# Distance to the site's neighbours, maximum atomic spin moment and change in volume per atom of point defects in crystals that contain indium, calculated values

The following table reports calculated distance to the site's neighbours, maximum atomic spin moment and change in volume per atom for 8 point defects in crystals that contain indium. The calculations were made with r2SCAN+rVV10, and the unnamed code was used throughout.

```
crystal,crystal structure,defect,mean distance to neighbours (Å),max. spin moment of an atom (μB),change in volume (%)
NbInO4,P2/c,"Zn-doped, cell of 24 atoms",2.11,0.13,-1.54
InGaZnO4,R3m,"Mn-doped, cell of 49 atoms",2.07,3.55,-1.11
InCuSe2,I-42d,"W-doped, cell of 40 atoms",2.43,0.69,-0.84
InP,zinc blende,"Ti-doped, cell of 32 atoms",2.44,0.76,-0.74
In2Si2O7,C2/m,"Ag-doped, cell of 33 atoms",2.19,0.81,0.02
AlInP2,P-4m2,"Pb-doped, cell of 32 atoms",2.69,0.09,1.28
AlGaIn2O6,R3,"Hg-doped, cell of 40 atoms",2.23,0.19,3.39
InSe,R3m,25% Au,2.61,0.00,4.33
```

Of the crystals in the table, Pb-doped AlInP2 has the largest distance to the site's neighbours, at 2.69 Å, and Mn-doped InGaZnO4 the smallest, at 2.07 Å. A tendency is apparent: the distance to the site's neighbours is mostly larger in those crystals where the change in volume per atom is larger. The tendency does not hold for Ag-doped In2Si2O7 and W-doped InCuSe2. With a change in volume per atom of 0.02 %, Ag-doped In2Si2O7 lies above W-doped InCuSe2 at −0.84 %, yet the distance to the site's neighbours of Ag-doped In2Si2O7 is smaller, with 2.19 Å against 2.43 Å. The 4 crystals that contain oxygen have a mean distance to the site's neighbours of 2.15 Å, while the remaining crystals have a mean of 2.54 Å.